Gap between filled and empty levels and maximum atomic spin moment across point defects in crystals that contain titanium

Below are gap between filled and empty levels and maximum atomic spin moment of 11 point defects in crystals that contain titanium. The values come from PBEsol calculations run in CP2K. All structures were relaxed with PBE before these calculations.

<table>
<tr><th>crystal</th><th>crystal structure</th><th>defect</th><th>gap between filled and empty levels (eV)</th><th>max. spin moment of an atom (μB)</th></tr>
<tr><td>Ba2ZrTiO6</td><td>Fm-3m</td><td>16.7% N</td><td>0.000</td><td>0.865</td></tr>
<tr><td>BaTiO3</td><td>P6_3/mmc</td><td>Fe-doped, cell of 30 atoms</td><td>0.000</td><td>3.419</td></tr>
<tr><td>ZrHf2TiO8</td><td>Cmm2</td><td>Li interstitial, cell of 25 atoms</td><td>0.000</td><td>0.508</td></tr>
<tr><td>SrTi2PbO6</td><td>Pmm2</td><td>Ti vacancy, cell of 29 atoms</td><td>0.000</td><td>0.000</td></tr>
<tr><td>Mg2TiSiO6</td><td>Cm</td><td>Mg vacancy (6-fold site), cell of 29 atoms</td><td>0.000</td><td>0.000</td></tr>
<tr><td>ZrTi3O8</td><td>C222</td><td>V-doped, cell of 36 atoms</td><td>0.263</td><td>1.029</td></tr>
<tr><td>Li2TiWO6</td><td>R3</td><td>Li-on-Ti antisite, cell of 40 atoms</td><td>0.299</td><td>0.759</td></tr>
<tr><td>TiSiO4</td><td>I-4</td><td>Ti vacancy, cell of 23 atoms</td><td>0.456</td><td>0.896</td></tr>
<tr><td>PbTiO3</td><td>I4/m</td><td>In-doped, cell of 40 atoms</td><td>0.468</td><td>0.756</td></tr>
<tr><td>TiSi2O6</td><td>C222</td><td>Bi-doped, cell of 36 atoms</td><td>0.476</td><td>0.191</td></tr>
<tr><td>TiO2</td><td>Pnma</td><td>V-doped, cell of 24 atoms</td><td>0.537</td><td>0.950</td></tr>
</table>

The table gives no clear connection between maximum atomic spin moment and gap between filled and empty levels.